Point defects in crystals that contain selenium and their calculated distance to the site's neighbours and change in volume per atom

Calculated values of the distance to the site's neighbours and change in volume per atom are reported for 12 point defects in crystals that contain selenium. All calculations were performed with UPET 0.3.1 at the PET-OMat-S level.

| crystal | crystal structure | defect | mean distance to neighbours (Å) | change in volume (%) |
|---|---|---|---|---|
| Sn2SeS3 | Imm2 | Cl-doped, cell of 24 atoms | 2.82 | 1.368 |
| MgHgSe2 | R3m | 25% As | 2.64 | 0.443 |
| NaCuSe | Cmme | Ni-doped, +0.8% biaxial strain in the (110) plane, cell of 24 atoms | 2.83 | -0.357 |
| CuBSe2 | I-42d | 25% Bi | 2.40 | 8.711 |
| Pb3Se2S | Immm | Ga-doped, cell of 30 atoms | 3.07 | -0.924 |
| Na2Se | antifluorite | Cd-doped, cell of 48 atoms | 2.80 | -1.019 |
| CdPd5Se | P4/mmm | 20% Pt | 2.83 | 0.255 |
| Zn2SeS | P3m1 | 16.7% As, +3% biaxial strain in the (0001) plane | 2.41 | 0.439 |
| MgCd4Se4S | Imm2 | 12.5% As | 2.63 | 0.196 |
| Pb2SeS | P4/nmm | 25% P | 2.99 | -0.950 |
| Pb3TeSe2 | P-3m1 | 16.7% Ga, −1.5% biaxial strain in the (0001) plane | 2.95 | -3.208 |
| ZrSe2 | P2_1/c | 12.5% Nb | 2.70 | 0.077 |

A larger distance to the site's neighbours is generally accompanied by a smaller change in volume per atom, although the trend is not strict. This tendency is not followed by Cl-doped Sn2SeS3 and MgCd4Se4S with 12.5% As. Although the distance to the site's neighbours of Cl-doped Sn2SeS3 is larger (2.82 Å against 2.63 Å), its change in volume per atom of 1.368 % is larger than the 0.196 % of MgCd4Se4S with 12.5% As. Averaged over the 3 crystals that contain lead, the distance to the site's neighbours amounts to 3.00 Å. The average over the rest of the table is 2.67 Å. The distances to the site's neighbours range from 2.40 Å for CuBSe2 with 25% Bi to 3.07 Å for Ga-doped Pb3Se2S.